This entry records calculated density, formation energy and mean nearest-neighbour distance for 18 crystals that contain indium. All values were obtained with PBE as implemented in the unnamed code.

<table>
<tr><th>crystal</th><th>structure</th><th>density (g/cm³)</th><th>formation energy (eV/atom)</th><th>mean nearest-neighbour distance (Å)</th></tr>
<tr><td>Mg2Al3InO8</td><td>Cm</td><td>4.1</td><td>-2.5827</td><td>1.9247</td></tr>
<tr><td>Ga3InO6</td><td>R-3</td><td>6.4</td><td>-1.6969</td><td>1.9804</td></tr>
<tr><td>Al2In3N5</td><td>R3m</td><td>5.6</td><td>-0.3508</td><td>2.0064</td></tr>
<tr><td>NaGaInCuO4</td><td>P3m1</td><td>5.1</td><td>-1.2851</td><td>2.0180</td></tr>
<tr><td>InAlN2</td><td>P4/nmm</td><td>6.4</td><td>-0.2481</td><td>2.0503</td></tr>
<tr><td>InCuO2</td><td>P4mm</td><td>6.6</td><td>-0.6783</td><td>2.0742</td></tr>
<tr><td>ScIn5N6</td><td>Pmm2</td><td>6.2</td><td>-0.1542</td><td>2.1580</td></tr>
<tr><td>ScAlIn2N4</td><td>Fmmm</td><td>6.4</td><td>-0.4700</td><td>2.1885</td></tr>
<tr><td>AlIn3P4</td><td>Amm2</td><td>4.1</td><td>-0.3227</td><td>2.4800</td></tr>
<tr><td>GaInAg2Se4</td><td>I-4</td><td>5.4</td><td>-0.4382</td><td>2.5371</td></tr>
<tr><td>AlGa2InSb2As2</td><td>Cm</td><td>5.0</td><td>-0.2227</td><td>2.5662</td></tr>
<tr><td>GaIn2AsP2</td><td>P4mm</td><td>5.5</td><td>0.0208</td><td>2.5816</td></tr>
<tr><td>In3As2P</td><td>P3m1</td><td>5.1</td><td>-0.2314</td><td>2.6292</td></tr>
<tr><td>YInPt2P</td><td>P4/nmm</td><td>10.4</td><td>-0.7485</td><td>2.6626</td></tr>
<tr><td>In4SbAs2P</td><td>Aem2</td><td>5.2</td><td>-0.1865</td><td>2.6660</td></tr>
<tr><td>Ga3InSb4</td><td>Cm</td><td>5.3</td><td>-0.1278</td><td>2.7116</td></tr>
<tr><td>YGaIn2Sb4</td><td>Pmm2</td><td>6.5</td><td>-0.1855</td><td>3.0076</td></tr>
<tr><td>La6MgIn</td><td>Cm</td><td>6.0</td><td>-0.1427</td><td>3.4109</td></tr>
</table>

A larger mean nearest-neighbour distance generally goes together with a higher formation energy in this table. The tendency does not hold for YInPt2P and ScIn5N6. Although the mean nearest-neighbour distance of YInPt2P is larger (2.6626 Å, compared with 2.1580 Å), its formation energy of -0.7485 eV/atom is lower than the -0.1542 eV/atom of ScIn5N6. Another exception concerns YGaIn2Sb4 and GaIn2AsP2. Of the two, YGaIn2Sb4 has the larger mean nearest-neighbour distance, 3.0076 Å as opposed to 2.5816 Å. Its formation energy, however, is lower than that of GaIn2AsP2, at -0.1855 eV/atom against 0.0208 eV/atom. With values of 1.9804 Å and 2.0064 Å, Ga3InO6 and Al2In3N5 hardly differ in mean nearest-neighbour distance. Their formation energy, however, is -1.6969 eV/atom and -0.3508 eV/atom respectively. The largest mean nearest-neighbour distance in the table belongs to La6MgIn, at 3.4109 Å. The smallest belongs to Mg2Al3InO8, at 1.9247 Å.